Results for crystals of space group Fd-3m: refractive index and mean nearest-neighbour distance

In this experiment the refractive index and mean nearest-neighbour distance of 6 crystals of space group Fd-3m were computed with LDA, and VASP was used for all runs. The table collects the results.

```
crystal  long-wavelength refractive index  mean nearest-neighbour distance (Å)
GeO2                                 1.53                                1.709
SnO2                                 1.63                                1.903
CO2                                  1.69                                1.359
TiO2                                 1.80                                1.795
K3NaS2                               1.94                                3.038
NaLi3S2                              2.04                                2.391
```

As a rule, where the refractive index is higher, the mean nearest-neighbour distance is larger too. Compare CO2 with GeO2: although CO2 has the higher refractive index, 1.69 as opposed to 1.53, its mean nearest-neighbour distance (1.359 Å) is smaller than that of GeO2 (1.709 Å). No crystal here exceeds K3NaS2 in mean nearest-neighbour distance, which reaches 3.038 Å, and none falls below CO2, which comes to 1.359 Å.